Calculations with PBE in GPAW 26.7.0 supplied the ionisation energy and mean nearest-neighbour distance of the 8 films with (11-20) faces shown in the table.

```
crystal	crystal structure	film	ionisation energy (eV)	mean nearest-neighbour distance (Å)
Sc2CS(11-20)	P3m1	5.7 Å	3.513	2.161
Li4CdP2(11-20)	R-3m	8.7 Å	4.220	2.443
PtTeSe(11-20)	P3m1	3.9 Å	4.667	2.522
In2Te3(11-20)	R-3m	8.6 Å	4.908	2.835
ZnSiAsP(11-20)	–	8 Å, As at the surface	4.957	2.321
GaInAs2(11-20)	R3m	4.2 Å	5.205	2.495
Al2GaP3(11-20)	P3m1	5.8 Å	5.593	2.362
NaAgBrCl(11-20)	R3m	4.1 Å	6.549	2.510
```

In these crystals, the mean nearest-neighbour distance and the ionisation energy do not appear to be related in any clear way. The ionisation energy is highest for NaAgBrCl(11-20), with 6.549 eV, and lowest for Sc2CS(11-20), with 3.513 eV.